Summary of surface energy and electron affinity in films that contain calcium

Using VASP 6.6.1 with PBE, we computed the surface energy and electron affinity of 10 films that contain calcium. The table summarizes the results.

| crystal | crystal structure | film | surface energy (J/m²) | electron affinity (eV) |
|---|---|---|---|---|
| CaO(110) | rock salt | 6.8 Å | 1.397 | 1.5 |
| Ca2ClF3(11-20) | R3m | 5.9 Å | 0.501 | 1.6 |
| K5Ca2Bi3(100) | I4/mmm | 11.3 Å | 0.293 | 2.6 |
| CaSe(001) | rock salt | 11.8 Å | 0.364 | 2.6 |
| CaAl2C2(110) | P2/m | 5.0 Å | 0.360 | 3.2 |
| CaGa2GeTe(11-20) | P6_3mc | 4.2 Å | 0.483 | 3.6 |
| CaAl2GaAs(11-20) | P3m1 | 8.5 Å | 0.618 | 3.6 |
| CaTi2O5(010) | Pmmn | 11.8 Å | 0.622 | 3.9 |
| CaMnO3(100) | Pnma | 5.4 Å | 0.824 | 4.3 |
| CaV2O6(010) | C2/m | 7.3 Å | 0.400 | 4.3 |

Comparing surface energy with electron affinity across the table reveals no clear pattern.